### Crystals that contain chromium: elastic constant C33 and maximum zone-centre phonon frequency without LO shift

We calculated the elastic constant C33 and maximum zone-centre phonon frequency without LO shift of 15 crystals that contain chromium. The method was MACE-MPA-0, and the program was MACE.

```
crystal    structure  C33 (GPa)  max. phonon at Γ, no LO shift (cm⁻¹)
Sr2TiCrO6     P4/mmm        267                                 597.1
Ta3CrN4         R-3m        376                                 540.4
Zr2CrN      P6_3/mmc        105                                 381.4
V2CrO6         I-42m        260                                 911.1
Cr3SnP       P-42_1m        209                                 345.2
Hf5CrN6       P4/mmm        499                                 582.0
Cr3FeO6           R3        224                                 573.7
Cr3PO7           R3m        241                                1032.5
HfNbCr2N2       P4mm        407                                 493.7
Cr2AlWN4        P3m1        490                                 581.3
CrAgSeS          R3m        140                                 325.9
Cr5Mo3        P4/mmm        474                                 294.0
HfCrCN        P4/mmm        544                                 593.7
Hf4CrN5         I4/m        420                                 479.0
TaCrWN3         P3m1        511                                 522.9
```

Maximum zone-centre phonon frequency without LO shift and elastic constant C33 show no clear relation in this table. Of all crystals listed, HfCrCN has the highest elastic constant C33 (544 GPa). Zr2CrN has the lowest elastic constant C33 (105 GPa).